PBEsol calculations performed in SIESTA 5.4.2 provide the mean nearest-neighbour distance and maximum atomic spin moment of the 8 crystals of space group I-4m2 that contain oxygen collected here.

| crystal | mean nearest-neighbour distance (Å) | max. spin moment of an atom (μB) |
|---|---|---|
| TiVO4 | 1.910 | 0.89 |
| Li2FeCuO4 | 1.954 | 2.89 |
| TaFeO4 | 1.968 | 3.77 |
| NbFeO4 | 1.968 | 3.76 |
| MnO | 1.991 | 4.03 |
| TiNbO4 | 1.991 | 0.30 |
| FeSbO4 | 2.015 | 3.78 |
| Hf2TiNbO8 | 2.137 | 0.46 |

Within this set, the maximum atomic spin moment gives no useful indication of the mean nearest-neighbour distance. With 2.137 Å, Hf2TiNbO8 has the largest mean nearest-neighbour distance of all entries, whereas the mean nearest-neighbour distance of TiVO4, 1.910 Å, is the smallest.